**Table of longitudinal speed of sound, transverse speed of sound and volume per atom for crystals of three elements**

For 16 crystals of three elements, the longitudinal speed of sound, transverse speed of sound and volume per atom were calculated with PET-OMAD-S using UPET 0.3.1, and the results are collected in the table below.

| crystal | longitudinal speed of sound (km/s) | transverse speed of sound (km/s) | volume per atom (Å³) |
|---|---|---|---|
| MgHfBi2 (R-3m) | 2.97 | 1.5 | 26.568 |
| Cd3HgTe4 (P-4m2) | 2.99 | 1.4 | 34.357 |
| Cd2TeSe (I-42d) | 3.31 | 1.5 | 31.050 |
| Cu4I3Br (P-43m) | 3.44 | 1.6 | 25.236 |
| LiLa2Ag3 (R-3m) | 3.59 | 2.1 | 22.034 |
| Zn2TeSe (P-4m2) | 3.99 | 2.1 | 25.134 |
| In8AsP7 (Cm) | 4.32 | 2.3 | 25.853 |
| Zn2PbN2 (P-3m1) | 4.52 | 2.4 | 13.627 |
| Mg4AuRh3 (Im-3m) | 4.74 | 2.5 | 15.087 |
| NiPt3Si8 (Pm-3m) | 4.84 | 1.8 | 15.179 |
| Sc4Cu3Ag (Im-3m) | 4.95 | 2.6 | 17.290 |
| TiCu6W (Pmm2) | 5.02 | 2.6 | 12.424 |
| Ga3In2P5 (R3m) | 5.18 | 2.8 | 22.206 |
| Ga2RhRu (Heusler) | 5.53 | 3.0 | 13.297 |
| W2SiC (P-6m2) | 5.99 | 3.4 | 12.344 |
| YAl2Si2 (P-3m1) | 6.22 | 3.3 | 19.589 |

The largest volume per atom in the table belongs to Cd3HgTe4, at 34.357 Å³, and the smallest to W2SiC, at 12.344 Å³. Crystals with a higher longitudinal speed of sound generally have a smaller volume per atom, although the trend is not without exceptions. The tendency does not hold for Ga3In2P5 and Zn2PbN2. The longitudinal speed of sound is 5.18 km/s for Ga3In2P5 and 4.52 km/s for Zn2PbN2, while the volume per atom is 22.206 Å³ and 13.627 Å³ respectively, so the volume per atom of Ga3In2P5 is larger.